### Computed densities of states near the Fermi level for a set of crystals of space group C2/m

This entry collects the densities of states near the Fermi level of 13 crystals of space group C2/m. The values are results of r2SCAN calculations performed with VASP 6.6.1. All structures used here were first relaxed with LDA. The mean atomic mass is not a result of the calculations. It follows directly from the chemical formula.

| crystal | mean atomic mass (u) | DOS within 0.2 eV of the Fermi level (states/eV per atom) |
|---|---|---|
| TiO | 31.93 | 0.356 |
| AuSe | 137.97 | 0.202 |
| FeCoNi | 57.82 | 0.726 |
| RuWSi4 | 66.21 | 0.305 |
| HfTiN2 | 63.59 | 0.374 |
| TiNbAl6 | 37.83 | 0.301 |
| RbYAl8 | 39.02 | 0.220 |
| NiCu4 | 62.58 | 0.411 |
| KYAl8 | 34.39 | 0.240 |
| HfPbH6 | 48.97 | 0.069 |
| Ni3Sn2Sb2 | 93.86 | 0.368 |
| Co4Ru3 | 76.99 | 1.271 |
| CsYAl8 | 43.77 | 0.212 |

The highest density of states near the Fermi level in the table belongs to Co4Ru3 (1.271 states/eV per atom). The lowest is that of HfPbH6 (0.069 states/eV per atom). The mean atomic mass and the density of states near the Fermi level do not appear to be related in any systematic way here. The density of states near the Fermi level decreases at every step of the series KYAl8 0.240 states/eV per atom, RbYAl8 0.220 states/eV per atom, CsYAl8 0.212 states/eV per atom, in which a single element is replaced by the next one down its group.